**Distance to the site's neighbours and change in volume per atom of point defects in crystals that contain phosphorus**

Here are 9 point defects in crystals that contain phosphorus, each with its distance to the site's neighbours and change in volume per atom as calculated with r2SCAN in VASP 6.6.1.

| crystal | crystal structure | defect | mean distance to neighbours (Å) | change in volume (%) |
|---|---|---|---|---|
| MoP | WC type | Te-doped, cell of 36 atoms | 2.600 | 2.192 |
| Al3AsP2 | P3m1 | Ge-doped, cell of 24 atoms | 2.454 | 0.332 |
| Al2InPN2 | P3m1 | 25% C | 2.086 | 1.200 |
| Al7Sb2P5 | R3m | Ru-doped, cell of 42 atoms | 2.334 | −0.770 |
| LiFeP | P4/nmm | 25% Sb | 2.475 | 8.561 |
| Al3Ga3As2PN3 | P31m | Si-doped, cell of 36 atoms | 1.779 | 5.855 |
| Al2Ga3As4P | R3m | 25% S | 2.382 | −0.342 |
| CaCd2P2 | P-3m1 | Si-doped, cell of 30 atoms | 2.803 | 0.415 |
| In5As4P | R3m | 6.25% Ge | 2.616 | 0.058 |

Knowing the distance to the site's neighbours of a crystal in this table says little about its change in volume per atom. In the table, 5 crystals contain aluminium. Their mean distance to the site's neighbours is 2.207 Å, compared with 2.623 Å for the rest.